Results for crystals that contain oxygen: net spin moment per atom, density and band gap

Calculated net spin moment per atom, density and band gap are given for 10 crystals that contain oxygen. The calculations used HSE06 and were run in the unnamed code. Mean atomic masses in the table are derived from the formulae, not from the calculations.

| crystal | structure | net moment per atom (μB) | density (g/cm³) | mean atomic mass (u) | band gap (eV) |
|---|---|---|---|---|---|
| Ba2ScRuO6 | Fm-3m | 0.300 | 6.4 | 51.67 | 1.89 |
| NiWO4 | P2/c | 0.333 | 7.9 | 51.09 | 3.61 |
| Mn2As2O7 | C2/m | 0.909 | 4.4 | 33.79 | 2.87 |
| CrWSbO | P4/nmm | 0.007 | 7.9 | 93.40 | 0.00 |
| CrWAsO | P4/nmm | 0.005 | 7.7 | 81.69 | 0.00 |
| Ba2GaFe3O8 | P3 | 1.071 | 4.6 | 45.71 | 3.12 |
| Sr3Ru2O7 | I4/mmm | 0.333 | 6.2 | 48.08 | 0.00 |
| CoAs2O6 | P-31m | 0.333 | 5.7 | 33.86 | 4.13 |
| La2NiO4 | I4/mmm | 0.000 | 7.1 | 57.22 | 2.63 |
| Mg4ZnNi3O8 | P-6m2 | 0.375 | 4.4 | 29.17 | 2.78 |

The net spin moment per atom ranges from 0.000 μB for La2NiO4 to 1.071 μB for Ba2GaFe3O8. The mean atomic mass and the net spin moment per atom broadly move in opposite directions: a higher mean atomic mass usually comes with a smaller net spin moment per atom. The tendency does not hold for CrWSbO compared with La2NiO4. With a higher mean atomic mass (93.40 u, against 57.22 u for La2NiO4), CrWSbO has a larger net spin moment per atom, 0.007 μB against 0.000 μB.